We calculated the volume per atom and minimum optical phonon frequency of 9 crystals that contain sulfur with MACE-MPA-0. The calculations were run in MACE 0.3.16. The results are in the table. The mean atomic mass is not a calculated result. It follows from the formula.

| crystal | structure | volume per atom (Å³) | mean atomic mass (u) | min. optical phonon at Γ (cm⁻¹) |
|---|---|---|---|---|
| LiBS2 | I-42d | 14.9 | 20 | 152 |
| Ni3S2 | R32 | 13.4 | 48 | 147 |
| GaAg2BiS4 | I-42m | 25.2 | 78 | 38 |
| Zn4CdSeS4 | R3m | 22.1 | 58 | 35 |
| SiSnS4 | C2 | 28.3 | 46 | −35 |
| In4TeSeS2 | Fmm2 | 30.0 | 91 | −40 |
| KLaHf2S6 | P4/mmm | 24.2 | 73 | −86 |
| HfSi2GeS8 | P3m1 | 43.2 | 47 | −120 |
| SnSb2Te2S2 | I-4m2 | 28.9 | 97 | −208 |

Of all the crystals, LiBS2 has the highest minimum optical phonon frequency (152 cm⁻¹). SnSb2Te2S2 has the lowest minimum optical phonon frequency (−208 cm⁻¹). Crystals with a higher minimum optical phonon frequency mostly have a smaller volume per atom. This is a trend, not a strict rule. SiSnS4 and KLaHf2S6 go against this trend. The minimum optical phonon frequency of SiSnS4 is higher (−35 cm⁻¹ against −86 cm⁻¹). But its volume per atom is larger (28.3 Å³ against 24.2 Å³). The table lists the phonon frequencies. Negative numbers here mean imaginary frequencies. So a negative entry tells us that the structure is not stable in this form.